# Computed ionisation energy, electron affinity and minimum direct gap for a set of films with (110) faces

For 7 films with (110) faces, the ionisation energy, electron affinity and minimum direct gap were computed with PBEsol using GPAW, and the results are collected in the following table.

| crystal | crystal structure | film | ionisation energy (eV) | electron affinity (eV) | minimum direct gap (eV) |
|---|---|---|---|---|---|
| SnPbTe2(110) | P4/mmm | 12.7 Å | 4.20 | 3.686 | 0.515 |
| AlInP2(110) | I-42d | 4.0 Å | 5.75 | 3.799 | 2.086 |
| Cd3SeS2(110) | Cmc2_1 | 6.3 Å | 6.01 | 4.063 | 1.952 |
| NaAgO(110) | I4/mmm | 13.2 Å | 3.98 | 2.522 | 1.469 |
| GaAs(110) | zinc blende | 16.1 Å | 4.93 | 4.094 | 0.862 |
| MgV2O6(110) | C2/m | 9.8 Å | 7.44 | 4.969 | 2.505 |
| KCl(110) | rock salt | 13.3 Å | 5.83 | 1.363 | 4.469 |

The ionisation energies roughly follow the minimum direct gaps, with the higher ionisation energies found mostly among the crystals of larger minimum direct gap. Compare AlInP2(110) and Cd3SeS2(110): the minimum direct gap is larger for AlInP2(110) (2.086 eV against 1.952 eV), whereas the ionisation energy of AlInP2(110) is lower (5.75 eV against 6.01 eV). This does not follow the tendency. The smallest minimum direct gap was calculated for SnPbTe2(110), 0.515 eV, whereas KCl(110) reaches the largest minimum direct gap in the set, 4.469 eV.